The table lists the band gap and mean nearest-neighbour distance of 15 crystals that contain oxygen, calculated with LDA in SIESTA.

| crystal | band gap (eV) | mean nearest-neighbour distance (Å) |
|---|---|---|
| SnO2 (fluorite) | 0.0 | 2.2032 |
| Cu2O (antifluorite) | 0.0 | 2.1671 |
| ZnSn2O3 (P4/nmm) | 0.0 | 2.1505 |
| CaPdO2 (P4/mmm) | 0.0 | 2.1109 |
| Sr2ZrRuO6 (P4/mcc) | 0.0 | 2.0968 |
| ZrHfO4 (Cmmm) | 3.5 | 2.0650 |
| GaInO2 (P4mm) | 0.0 | 2.0436 |
| WO2 (Pa-3) | 0.0 | 2.0159 |
| LiTi2AlO6 (P4/mmm) | 0.8 | 2.0089 |
| LiZr2BiO6 (C2/m) | 2.5 | 2.0076 |
| MgGa2In2CdO8 (Cm) | 1.4 | 1.9989 |
| MgZn2O3 (P3m1) | 1.5 | 1.9550 |
| Zn2Al3InO8 (R-3m) | 3.0 | 1.9300 |
| WPbO4 (Pnna) | 2.0 | 1.9169 |
| TiO2 (Pbca) | 2.2 | 1.8672 |

A larger band gap tends to accompany a smaller mean nearest-neighbour distance, though not in every case. ZrHfO4 departs from this tendency: its band gap is larger than that of MgGa2In2CdO8 (3.5 eV against 1.4 eV), yet its mean nearest-neighbour distance is larger (2.0650 Å against 1.9989 Å). The largest and smallest values of the mean nearest-neighbour distance are those of SnO2 (2.2032 Å) and TiO2 (1.8672 Å).